## Volume per atom, shear modulus and minimum optical phonon frequency across crystals that contain zirconium

For 10 crystals that contain zirconium, PET-MAD-S 1.6 calculations in UPET 0.3.1 yield the volume per atom, shear modulus and minimum optical phonon frequency shown in the table. The formula alone sets the mean atomic mass, so this column is not a calculated result.

```
crystal,structure,mean atomic mass (u),volume per atom (Å³),shear modulus (GPa),min. optical phonon at Γ (cm⁻¹)
Zr2CN,P4/mmm,52.1,12.6,159,188.5
ZrTi2N3,Immm,38.2,10.5,143,183.1
Zr2HfTiSi8,Cm,52.8,16.0,93,122.6
Zr3C2,P-3m1,59.5,16.0,74,117.7
MgZrTlIr,F-43m,128.0,18.6,32,108.4
Zr2SnN4,Imma,51.0,13.4,89,90.3
Zr2HfTi2N5,I4/mmm,52.7,11.1,137,81.4
Zr3Nb3Ga2,Pmm2,86.5,19.0,49,80.9
ZrHf2WC4,C2/m,85.0,12.0,158,80.7
ZrTaSi2,Pmmm,82.1,16.9,57,-138.4
```

Crystals with a higher shear modulus mostly have a smaller volume per atom. Zr2CN and ZrTi2N3 go the other way. Zr2CN has the higher shear modulus, 159 GPa against 143 GPa, and still its volume per atom is larger, 12.6 Å³ against 10.5 Å³. Crystals that contain nitrogen, 4 in all, average 132 GPa in shear modulus, against 77 GPa for the remainder. The table lists imaginary phonon frequencies as negative values. Any such value shows that the structure is unstable in the form given here.